### Computed shear modulus, Debye temperature, formation energy and density of crystals of four elements

I ran SevenNet-l3i5 calculations in SevenNet 0.13.0 for 15 crystals of four elements, and the table gives the shear modulus, Debye temperature, formation energy and density that came out of them.

```
crystal      structure  shear modulus (GPa)  elastic Debye temperature (K)  formation energy (eV/atom)  density (g/cm³)
BaCu3Ru4O12       Im-3                   68                          469.7                      −1.008              7.1
AlGaIn2S6        P-6m2                   25                          301.1                      −0.592              4.0
Lu2GaInO6           R3                   65                          402.1                      −2.635              8.3
Ti2NbCN2          I4mm                  149                          750.0                      −1.259              6.2
MgZnGe4O10        Amm2                   66                          540.1                      −1.688              5.0
Li4ZrS3O        Cmc2_1                   17                          335.8                      −1.602              2.4
ZrTiSn2O6          R3m                   32                          330.5                      −2.328              5.5
AlGaIn2Sb4         R3m                   15                          175.9                      −0.118              5.1
NaLiTa2O6          R32                   80                          493.4                      −2.656              7.0
ZnCu2GeTe4        Aem2                   15                          180.5                      −0.169              5.7
YInSi2O7            C2                   57                          515.8                      −2.729              4.4
Ga4In2AsP5          Cm                   36                          332.5                      −0.334              4.4
Y2AlFe2Sb         Amm2                   39                          312.4                      −0.384              5.9
Zn5TeSe2S2        Imm2                   23                          252.8                      −0.683              4.8
LiBeCuIr         F-43m                   57                          356.5                      −0.189             10.2
```

A higher shear modulus usually goes with a higher Debye temperature here. The tendency does not hold for Y2AlFe2Sb and Li4ZrS3O. The shear modulus of Y2AlFe2Sb is 39 GPa and that of Li4ZrS3O is 17 GPa, but the Debye temperature of Y2AlFe2Sb, 312.4 K, is lower than the 335.8 K of Li4ZrS3O. Comparing BaCu3Ru4O12 with YInSi2O7 gives another exception. With 68 GPa against 57 GPa, the shear modulus of BaCu3Ru4O12 is higher, whereas its Debye temperature is lower: 469.7 K against 515.8 K. Not all of these crystals are known to be makeable, and calculations of this kind cannot settle that. Some exist only on paper.